Calculated longitudinal speed of sound, mean nearest-neighbour distance and linear thermal expansion coefficient at 300 K of crystals that contain titanium

The longitudinal speed of sound, mean nearest-neighbour distance and linear thermal expansion coefficient at 300 K of 6 crystals that contain titanium appear in the table that follows. They come from calculations with PET-OMAD-S, carried out in UPET.

```
crystal	longitudinal speed of sound (km/s)	mean nearest-neighbour distance (Å)	linear thermal expansion at 300 K (×10⁻⁶/K)
TiTa3C4 (P4/mmm)	6.467	2.168	5
TiNiRuSi2 (I-4m2)	6.413	2.398	9
Ti3NbC4 (Pm-3m)	8.991	2.168	7
TiN (zinc blende)	8.276	1.970	3
CaTiO3 (R-3)	7.700	1.957	8
NaTiS2 (R-3m)	6.014	2.540	16
```

The mean nearest-neighbour distance and the longitudinal speed of sound broadly move in opposite directions: the crystals with a larger mean nearest-neighbour distance are, for the most part, those with a lower longitudinal speed of sound. Compare Ti3NbC4 with CaTiO3: Ti3NbC4 has the larger mean nearest-neighbour distance, 2.168 Å as against 1.957 Å, and yet its longitudinal speed of sound (8.991 km/s) is higher than that of CaTiO3 (7.700 km/s). Looking down the mean nearest-neighbour distance column, the values run from 1.957 Å for CaTiO3 up to 2.540 Å for NaTiS2.